### Calculated formation energy, bulk modulus, volume per atom and Poisson's ratio of crystals that contain yttrium

Listed in this table are 12 crystals that contain yttrium, together with their formation energy, bulk modulus, volume per atom and Poisson's ratio. All values were calculated with PET-OMat-S+D3(BJ) using UPET 0.3.1.

```
crystal	formation energy (eV/atom)	bulk modulus (GPa)	volume per atom (Å³)	Poisson's ratio
Y4AlGaN6 (R3)	-1.3602	123.9	15.185	0.3661
Y2GaN3 (R3)	-1.2300	125.0	15.380	0.3593
Y3Al3Sb2N8 (Pm)	-1.0164	116.2	14.031	0.3393
YScB2S6 (R-3)	-1.2440	74.4	20.081	0.3329
YTaBr2Cl6 (P1)	-1.8544	11.1	29.369	0.3115
Y3Al3InSbN8 (Pm)	-1.0693	104.5	13.853	0.2932
YPS4 (I-4)	-1.0342	29.3	22.283	0.2612
YScInN3 (Imm2)	-1.2757	172.6	12.802	0.2507
YAl2InN4 (P2/m)	-1.0017	200.1	10.812	0.2402
Y2ScInN4 (Cmme)	-1.4202	166.3	13.245	0.2290
Y3Sc2InN6 (P2/m)	-1.6129	172.0	13.080	0.2279
Y2Sc3N5 (R-3m)	-2.0056	181.9	12.469	0.1955
```

Of the crystals in the table, Y4AlGaN6 has the highest Poisson's ratio, at 0.3661, and Y2Sc3N5 the lowest, at 0.1955. Crystals with a higher Poisson's ratio tend, on the whole, to have a larger volume per atom as well. Compare Y4AlGaN6 and YTaBr2Cl6: the Poisson's ratio is higher for Y4AlGaN6 (0.3661 against 0.3115), whereas the volume per atom of Y4AlGaN6 is smaller (15.185 Å³ against 29.369 Å³). This does not follow the tendency. Another departure concerns Y3Al3Sb2N8 and YPS4. Although Y3Al3Sb2N8 possesses the higher Poisson's ratio of the two, 0.3393 as opposed to 0.2612, its volume per atom of 14.031 Å³ is smaller than that of YPS4, which is 22.283 Å³. Of the crystals listed, 5 contain scandium. Their mean Poisson's ratio is 0.2472, compared with 0.3101 for the others.